## Table: volume per atom, minimum direct gap and effective hole mass for crystals of space group Fm-3m that contain oxygen

This table lists the volume per atom, minimum direct gap and effective hole mass of 8 crystals of space group Fm-3m that contain oxygen, calculated with PBEsol in VASP 6.6.1. Unlike the other columns, the mean atomic mass needs no calculation. The formula gives it.

| crystal | volume per atom (Å³) | minimum direct gap (eV) | mean atomic mass (u) | hole mass (mₑ) |
|---|---|---|---|---|
| Ti2GeSnO6 | 11.61 | 1.30 | 38.3 | 0.381 |
| ZrTiPb2O6 | 13.07 | 2.42 | 64.9 | 0.440 |
| LiRePb2O6 | 12.28 | 1.38 | 70.4 | 0.449 |
| ScTaPb2O6 | 13.25 | 2.50 | 73.6 | 0.458 |
| GeAsO3 | 11.53 | 0.78 | 39.1 | 0.977 |
| Ca6TiO8 | 13.75 | 3.48 | 27.8 | 1.191 |
| Ca2ScTaO6 | 12.78 | 3.12 | 40.2 | 1.251 |
| TaNbAg2O6 | 12.34 | 1.65 | 58.6 | 1.583 |

- For Ca6TiO8 the volume per atom is 13.75 Å³. No crystal in the table goes above that. For GeAsO3 it is 11.53 Å³, and none goes below.
- The volume per atom and the minimum direct gap tend to rise together in this table. A crystal with a larger volume per atom will most often have a larger minimum direct gap. A few may break the pattern.
- The trend does not hold for every pair. Compare ZrTiPb2O6 with Ca2ScTaO6. The volume per atom of ZrTiPb2O6 is 13.07 Å³, that of Ca2ScTaO6 is 12.78 Å³. But the minimum direct gap of ZrTiPb2O6 is smaller, at 2.42 eV against 3.12 eV.